### Computed volume per atom, formation energy and density, crystals that contain indium

Listed below are 15 crystals that contain indium with their volume per atom, formation energy and density. All values were calculated with PBEsol, using ABINIT. Not all of these crystals need be possible to make. Some of them exist only on paper, and calculations like these cannot tell which.

| crystal | structure | volume per atom (Å³) | formation energy (eV/atom) | density (g/cm³) |
|---|---|---|---|---|
| SrLaInO4 | I4mm | 15.09 | -2.5490 | 6.4 |
| Al2GaInO6 | Cm | 10.81 | -2.3338 | 5.1 |
| TaInO4 | Cmcm | 14.78 | -2.2461 | 6.7 |
| ScInCu2O4 | P-3m1 | 13.07 | -1.7733 | 5.6 |
| Zn2GaIn3O8 | R-3m | 12.11 | -1.6074 | 6.6 |
| Sc2AlInN4 | C2/m | 10.82 | -1.2697 | 5.5 |
| ScAlInN3 | C2/m | 10.67 | -1.0161 | 5.9 |
| Al3InAs2N2 | P-4m2 | 16.40 | -0.5447 | 4.7 |
| Al2InAsN2 | I-4m2 | 15.61 | -0.4154 | 4.8 |
| GaIn2P3 | I-4m2 | 23.57 | -0.2506 | 4.6 |
| In2Au | antifluorite | 23.31 | -0.2450 | 10.1 |
| In2TeSe | P4/mmm | 25.08 | -0.1458 | 7.2 |
| InAgAu2Sn | P-6m2 | 21.77 | -0.1292 | 11.2 |
| InAlSb2 | F-43m | 31.78 | -0.0850 | 5.0 |
| ZnIn2 | fluorite | 22.95 | 0.0404 | 7.1 |

Crystals with a higher formation energy mostly have a larger volume per atom as well. ScAlInN3 and SrLaInO4 are an exception. The formation energy of ScAlInN3, -1.0161 eV/atom, exceeds that of SrLaInO4, -2.5490 eV/atom, yet the volume per atom of ScAlInN3 is smaller: 10.67 Å³ against 15.09 Å³. The same holds for Sc2AlInN4 compared with TaInO4. The formation energy of Sc2AlInN4, -1.2697 eV/atom, is higher than the -2.2461 eV/atom of TaInO4, yet its volume per atom, 10.82 Å³, is smaller than 14.78 Å³. Among the crystals, the 5 that contain oxygen average -2.1019 eV/atom in formation energy. The others average -0.4061 eV/atom.